**Debye temperature and longitudinal speed of sound of crystals that contain tellurium**

The table lists Debye temperature and longitudinal speed of sound for 6 crystals that contain tellurium, calculated at the N12 level with VASP. Mean atomic masses are taken from the formulas rather than computed.

| crystal | structure | mean atomic mass (u) | elastic Debye temperature (K) | longitudinal speed of sound (km/s) |
|---|---|---|---|---|
| In3AgP2Te2 | P-4m2 | 96.2 | 214 | 3.8 |
| In3AuP2Te2 | P-4m2 | 107.3 | 208 | 3.7 |
| LiIn3P2Te2 | P-4m2 | 83.6 | 207 | 3.6 |
| AlAuTe2 | I-42d | 119.8 | 190 | 3.5 |
| Ag2HgSnTe3S | Cc | 118.7 | 158 | 3.1 |
| MgHgTe2 | I-42d | 120.0 | 155 | 3.0 |

The Debye temperature ranges from 155 K for MgHgTe2 to 214 K for In3AgP2Te2. Every crystal holds the same rank in longitudinal speed of sound as in Debye temperature. The 3 crystals that contain indium have a mean Debye temperature of 210 K, against 168 K for the rest.